Crystals of space group Pm-3m that contain sulfur: Grüneisen parameter and band gap

This screening covers 11 crystals of space group Pm-3m that contain sulfur. For each crystal, the Grüneisen parameter and band gap were computed at the PBEsol level using Quantum ESPRESSO 7.5.

\begin{tabular}{lrr}
\hline
crystal & Grüneisen parameter at 300 K & band gap (eV) \\
\hline
Sc4Se3S & 2.1 & 0.00 \\
Sc4SN3 & 2.4 & 0.00 \\
YSc3S4 & 1.9 & 0.00 \\
SrPb3S4 & 2.3 & 0.30 \\
Ba4TeS3 & 1.7 & 1.74 \\
Ca4TeS3 & 1.7 & 1.85 \\
BaCa3S4 & 1.6 & 1.88 \\
Sr4TeS3 & 1.6 & 2.00 \\
Ba3SrS4 & 1.5 & 2.07 \\
K8Se3S & 1.3 & 2.17 \\
CaMg3S4 & 1.8 & 2.38 \\
\hline
\end{tabular}

Of all crystals listed, Sc4SN3 has the largest Grüneisen parameter (2.4). K8Se3S has the smallest Grüneisen parameter (1.3). The band gap generally decreases with increasing Grüneisen parameter. This holds for most, though not necessarily all, of the crystals. Compare CaMg3S4 with BaCa3S4. The Grüneisen parameter is 1.8 for CaMg3S4 and 1.6 for BaCa3S4. The band gap, however, is 2.38 eV for CaMg3S4 and 1.88 eV for BaCa3S4, so that of CaMg3S4 is larger. SrPb3S4 and YSc3S4 form another exception. The Grüneisen parameter of SrPb3S4 (2.3) is larger than that of YSc3S4 (1.9). The band gap of SrPb3S4 (0.30 eV) is, however, larger than that of YSc3S4 (0.00 eV). Splitting the table helps here. The 3 crystals that contain scandium average 2.1 in Grüneisen parameter, and the rest average 1.7.

The band gaps in this study come from PBEsol. Such band gaps are usually smaller than measured ones.